**Bulk modulus, band gap, Young's modulus and density computed for crystals of space group Cmcm**

Here are 6 crystals of space group Cmcm with their bulk modulus, band gap, Young's modulus and density. The values were calculated with LDA, using CP2K.

| crystal | bulk modulus (GPa) | band gap (eV) | Young's modulus (GPa) | density (g/cm³) |
|---|---|---|---|---|
| InI | 24.8 | 0.81 | 32.30 | 5.970 |
| InCl | 27.7 | 0.54 | 27.83 | 4.768 |
| InSb | 35.1 | 0.00 | 37.65 | 7.361 |
| Si3Sn | 79.8 | 0.29 | 128.84 | 3.740 |
| Si | 84.0 | 0.44 | 124.19 | 2.215 |
| Si3Ge | 91.3 | 0.41 | 155.92 | 3.246 |

Si3Ge has the highest Young's modulus in the table, at 155.92 GPa. The lowest Young's modulus belongs to InCl, at 27.83 GPa. The bulk modulus and the Young's modulus mostly move together in this table, with a higher bulk modulus usually meaning a higher Young's modulus. The tendency does not hold for InCl and InI. Although InCl has a higher bulk modulus (27.7 GPa against 24.8 GPa), its Young's modulus (27.83 GPa) is lower than that of InI (32.30 GPa).